# Mean nearest-neighbour distance and surface energy of films that contain sulfur: calculated values

Listed below are 9 films that contain sulfur with their mean nearest-neighbour distance and surface energy. These are calculated values, obtained with PET-OMAD-S in UPET.

<table>
<tr><th>crystal</th><th>crystal structure</th><th>film</th><th>mean nearest-neighbour distance (Å)</th><th>surface energy (J/m²)</th></tr>
<tr><td>CdS(110)</td><td>zinc blende</td><td>8.4 Å</td><td>2.4681</td><td>0.413</td></tr>
<tr><td>Zn2SeS(010)</td><td>Cm</td><td>7.8 Å</td><td>2.3036</td><td>0.431</td></tr>
<tr><td>CdZnS2(11-20)</td><td>R3m</td><td>3.9 Å</td><td>2.2983</td><td>0.347</td></tr>
<tr><td>ZnS(110)</td><td>zinc blende</td><td>11.4 Å</td><td>2.2801</td><td>0.508</td></tr>
<tr><td>Ge3TeSeS(11-20)</td><td>P3m1</td><td>7.9 Å</td><td>2.5543</td><td>0.256</td></tr>
<tr><td>CoS(10-10)</td><td>NiAs type</td><td>11.4 Å</td><td>2.2214</td><td>0.559</td></tr>
<tr><td>Cd4Se3S(010)</td><td>Cm</td><td>6.4 Å</td><td>2.5396</td><td>0.339</td></tr>
<tr><td>Cd5Se2S3(100)</td><td>I-4m2</td><td>8.4 Å</td><td>2.5068</td><td>0.374</td></tr>
<tr><td>Cs2GeCS(11-20)</td><td>P-6m2</td><td>3.6 Å</td><td>2.7178</td><td>0.081</td></tr>
</table>

The largest mean nearest-neighbour distance belongs to Cs2GeCS(11-20) (2.7178 Å), and the smallest mean nearest-neighbour distance to CoS(10-10) (2.2214 Å). The mean nearest-neighbour distance and the surface energy tend to move in opposite directions: crystals with a larger mean nearest-neighbour distance mostly show a lower surface energy. This does not hold for CdS(110) and CdZnS2(11-20). The mean nearest-neighbour distance of CdS(110) is larger, at 2.4681 Å against 2.2983 Å, but its surface energy is higher, at 0.413 J/m² against 0.347 J/m².